## Summary of band gaps in crystals that contain oxygen

For 10 crystals that contain oxygen, we calculated the band gaps with r2SCAN+rVV10, using VASP, and collect the results here. Structural relaxation was done separately, with PBE. Mean atomic mass is set by the formula alone and is not a calculated quantity.

| crystal | mean atomic mass (u) | band gap (eV) |
|---|---|---|
| ZnCdSnO3 (Imm2) | 57.4 | 0.0 |
| EuMnO2 (R-3m) | 59.7 | 0.0 |
| LiFeO2 (R3m) | 23.7 | 0.7 |
| MgCd2SnO4 (Pmm2) | 54.0 | 1.1 |
| HfTi2Pb3O9 (P-3m1) | 69.3 | 2.5 |
| LiTaO3 (P4/mbm) | 47.2 | 2.8 |
| ZrHf2TiO8 (P-42m) | 52.0 | 3.8 |
| TiSiO4 (C222_1) | 23.3 | 4.2 |
| SrCaZr2O6 (I-42m) | 40.6 | 4.3 |
| AlNO4 (I-4) | 17.5 | 6.3 |

Crystals with a higher mean atomic mass tend to have a smaller band gap. Despite a mean atomic mass of 52.0 u, higher than the 23.7 u of LiFeO2, ZrHf2TiO8 has a band gap of 3.8 eV, which is larger than the 0.7 eV of LiFeO2. Here too the tendency fails, for HfTi2Pb3O9 and ZnCdSnO3. HfTi2Pb3O9 has the higher mean atomic mass (69.3 u against 57.4 u), and still its band gap is larger (2.5 eV against 0.0 eV for ZnCdSnO3). LiFeO2 and TiSiO4 have nearly the same mean atomic mass (23.7 u and 23.3 u) but clearly different band gaps (0.7 eV and 4.2 eV).